For this comparison I took 11 crystals that contain titanium and calculated their band gaps with LDA, using ABINIT 10.8.3. The geometries were relaxed beforehand, using PBE. No calculation lies behind the mean atomic mass. The formula fixes it.

| crystal | band gap (eV) | mean atomic mass (u) |
|---|---|---|
| TiTaRu2 (Pmma) | 0.000 | 107.74 |
| TiRu (CsCl type) | 0.000 | 74.47 |
| Ti2N (rutile) | 0.000 | 36.58 |
| TiAl (WC type) | 0.000 | 37.42 |
| TiAl (R-3m) | 0.000 | 37.42 |
| TiGeO4 (I4_1md) | 1.212 | 30.75 |
| ZrTiPb2O6 (Pmm2) | 2.328 | 64.95 |
| ZrTiPb2O6 (P4mm) | 2.389 | 64.95 |
| TiO2 (P4_2/nmc) | 2.463 | 26.62 |
| ZrTi3O8 (I-42m) | 2.478 | 30.23 |
| TiSiO4 (F-43m) | 3.986 | 23.32 |

The band gap and the mean atomic mass largely move against each other: the larger the one, the lower the other, as a rule. ZrTiPb2O6 (Pmm2) and Ti2N break the pattern. With 2.328 eV, ZrTiPb2O6 (Pmm2) has the larger band gap (against 0.000 eV for Ti2N), while its mean atomic mass of 64.95 u is higher than the 36.58 u of Ti2N. The 6 crystals that contain oxygen average 2.476 eV in band gap. The remaining ones average 0.000 eV.